Outward shift of the neighbours, maximum shift of a host atom and defect formation energy across point defects in crystals that contain strontium

I ran SevenNet-l3i5 calculations in SevenNet for 17 point defects in crystals that contain strontium. The table gives their outward shift of the neighbours, maximum shift of a host atom and defect formation energy.

```
crystal        crystal structure                                                                                       defect  mean outward shift of neighbours (Å)  max. shift of a host atom (Å)  defect formation energy (eV)
Sr2H3I                     P-3m1                                                                  I vacancy, cell of 23 atoms                                  0.00                           0.05                          2.80
SrCuSb                  P6_3/mmc                                                                 Cu vacancy, cell of 23 atoms                                 -0.04                           0.05                          0.10
Sr3Ti2O7                  I4/mmm                                                  Sr vacancy (12-fold site), cell of 23 atoms                                  0.04                           0.07                          8.53
BaSrO2                      C2/m               Sr-on-Ba antisite, −3.6% biaxial strain in the (11-20) plane, cell of 36 atoms                                 -0.11                           0.12                         -0.67
BaSr3F8                    Pm-3m                                                                  F vacancy, cell of 23 atoms                                 -0.02                           0.13                          6.19
SrPtAs                  P6_3/mmc                                                                 Pt vacancy, cell of 23 atoms                                 -0.12                           0.16                          0.92
SrSe2                     I4/mcm                                                                 Sr vacancy, cell of 23 atoms                                  0.09                           0.16                          0.41
SrCd2As2                   P-3m1                       Cd vacancy, +1.2% biaxial strain in the (0001) plane, cell of 29 atoms                                  0.03                           0.18                          1.30
SrCaTi2O6                  I-42m                                                    O vacancy (site 2 of 2), cell of 39 atoms                                  0.13                           0.18                          4.95
BaSr7Ti8O24                Pm-3m                                                    O vacancy (site 1 of 2), cell of 39 atoms                                  0.11                           0.25                          4.95
NaSr2LaTi4O12              P-42m                                                                 Ti vacancy, cell of 39 atoms                                  0.11                           0.28                         14.24
Na2SrCdSb2                Pmc2_1                                                                 Cd vacancy, cell of 23 atoms                                  0.03                           0.35                          0.95
BaSrHfTiO6                 F-43m                                                                 Hf vacancy, cell of 39 atoms                                  0.10                           0.35                         15.32
SrHfSb2Te2                  Pmm2  Sr-on-Te antisite (9-fold site), −0.75% biaxial strain in the (100) plane, cell of 24 atoms                                  0.03                           0.41                          0.74
BaSrF4                    Pmn2_1                                                                 Sr vacancy, cell of 23 atoms                                  0.25                           0.43                         12.37
BaSrIn2O5                     Cc                                                   In vacancy (6-fold site), cell of 35 atoms                                  0.18                           0.56                          6.73
Sr2TiRuO6                   I4/m                                                          Ti-on-Sr antisite, cell of 30 atoms                                 -0.10                           1.25                          1.16
```

Crystals with a higher defect formation energy mostly have a larger outward shift of the neighbours as well. It is a tendency, not a strict rule. Against this, the F vacancy in BaSr3F8 has a higher defect formation energy than the Sr vacancy in SrSe2 (6.19 eV against 0.41 eV). Its outward shift of the neighbours, -0.02 Å, is smaller than that of the Sr vacancy in SrSe2, 0.09 Å.

The Hf vacancy in BaSrHfTiO6 and the In vacancy in BaSrIn2O5 form a further exception. The Hf vacancy in BaSrHfTiO6 has 15.32 eV for its defect formation energy and the In vacancy in BaSrIn2O5 has 6.73 eV, so the defect formation energy of the Hf vacancy in BaSrHfTiO6 is higher. Even so, the Hf vacancy in BaSrHfTiO6 has an outward shift of the neighbours of 0.10 Å, which is smaller than the 0.18 Å of the In vacancy in BaSrIn2O5. The outward shift of the neighbours ranges from -0.12 Å for the Pt vacancy in SrPtAs to 0.25 Å for the Sr vacancy in BaSrF4.

The defects are neutral. Their energies are for atoms exchanged with the pure elements.